## Calculated density of states near the Fermi level and volume per atom for crystals that contain tungsten

Calculations with rVV10 in the unnamed plane-wave code gave the density of states near the Fermi level and volume per atom listed here. The table holds 19 crystals that contain tungsten.

| crystal | structure | DOS within 0.2 eV of the Fermi level (states/eV per atom) | volume per atom (Å³) |
|---|---|---|---|
| TaWCN | Pmm2 | 0.12 | 11.00 |
| WSnSe2S2 | Cm | 0.25 | 24.10 |
| WSnS4 | P3m1 | 0.26 | 21.24 |
| TaWMoS6 | Cm | 0.32 | 18.91 |
| ZrWSe4 | P3m1 | 0.36 | 23.80 |
| NbW2CN2 | Pm | 0.36 | 11.55 |
| HfWTe3S | P3m1 | 0.37 | 26.23 |
| TaWS4 | P-6m2 | 0.41 | 19.31 |
| HfWTe2S2 | P3m1 | 0.44 | 24.16 |
| TaWSe4 | P-6m2 | 0.45 | 22.15 |
| PtWS4 | P2/m | 0.49 | 19.71 |
| TaWTeSe3 | P3m1 | 0.50 | 23.36 |
| PdWSe2S2 | Cm | 0.53 | 20.98 |
| PtWSe2S2 | P2/m | 0.56 | 21.33 |
| NbWTeSe3 | P3m1 | 0.62 | 23.41 |
| WMoP2Cl2 | P-6m2 | 0.81 | 18.50 |
| WBrN | P-6m2 | 0.82 | 15.45 |
| WMoSb2Cl2 | P-6m2 | 0.91 | 22.02 |
| WMoBi2Cl2 | P-6m2 | 0.94 | 23.23 |

HfWTe3S has the largest volume per atom, at 26.23 Å³. TaWCN has the smallest, at 11.00 Å³. In this table, density of states near the Fermi level and volume per atom show no clear relation. Group the crystals. 3 of them contain nitrogen, with a mean volume per atom of 12.67 Å³. The others give a mean of 22.03 Å³.